### Results for crystals of space group I-42m that contain silicon: Young's modulus, lattice parameter a, bulk modulus and formation energy

The table lists Young's modulus, lattice parameter a, bulk modulus and formation energy for 10 crystals of space group I-42m that contain silicon. I calculated every value with PET-OMat-S, running UPET.

| crystal | Young's modulus (GPa) | a (Å) | bulk modulus (GPa) | formation energy (eV/atom) |
|---|---|---|---|---|
| SiGe2C5 | 455.39 | 4.31 | 221.57 | 0.43 |
| AlCo4Si3Ge4 | 125.41 | 5.55 | 130.21 | −0.28 |
| Al3Co4SiGe4 | 115.66 | 5.63 | 124.36 | −0.26 |
| La4Mn3FeSi4 | 67.37 | 5.73 | 25.69 | −0.52 |
| La4MnFe3Si4 | 90.07 | 5.80 | 64.71 | −0.56 |
| MgAg2SiSe4 | 40.20 | 5.83 | 47.73 | −0.51 |
| Ga2CdSiAs4 | 83.22 | 5.86 | 58.26 | −0.21 |
| CoCu2SiTe4 | 47.54 | 5.95 | 49.25 | −0.02 |
| In2CdSiAs4 | 71.19 | 6.09 | 53.47 | −0.17 |
| Si2GeSn5 | 70.09 | 6.26 | 43.75 | 0.11 |

Looking at lattice parameter a, Si2GeSn5 comes out highest at 6.26 Å and SiGe2C5 lowest at 4.31 Å. On the whole, the Young's modulus falls as the lattice parameter a rises in this table. Compare Ga2CdSiAs4 with La4Mn3FeSi4. The lattice parameter a of Ga2CdSiAs4 is larger (5.86 Å against 5.73 Å), and still its Young's modulus of 83.22 GPa is higher than that of La4Mn3FeSi4, which is 67.37 GPa.